**Crystals of three elements: band gaps**

I ran LDA calculations in Quantum ESPRESSO on 10 crystals of three elements, and the table below collects their band gaps. The geometries come from an earlier relaxation with PBE+D3(BJ). The mean atomic mass needs no calculation. It is fixed by the formula. LDA usually gives band gaps smaller than those measured.

| crystal | structure | mean atomic mass (u) | band gap (eV) |
|---|---|---|---|
| ZrPtSe4 | P-3m1 | 100.36 | 0.00 |
| WMo3Se8 | Pmm2 | 91.95 | 0.71 |
| Zr3HfSe8 | P-3m1 | 90.33 | 0.00 |
| MoSnSe4 | P-6m2 | 88.42 | 0.00 |
| CdSnO2 | P4mm | 65.78 | 0.48 |
| TaNb3S8 | R3m | 59.68 | 0.00 |
| ZrHfCl8 | P2 | 55.33 | 3.48 |
| BSbN2 | R3 | 40.15 | 2.26 |
| AsPO4 | Pnma | 28.32 | 4.51 |
| AlH3O3 | P2_1/c | 11.14 | 5.40 |

The 3 crystals that contain oxygen have a mean band gap of 3.46 eV. The others average 0.92 eV. As a rule, the mean atomic mass is lower where the band gap is larger, with some exceptions. Compare WMo3Se8 with TaNb3S8: WMo3Se8 has the larger band gap (0.71 eV versus 0.00 eV), but a mean atomic mass (91.95 u) that is higher than that of TaNb3S8 (59.68 u).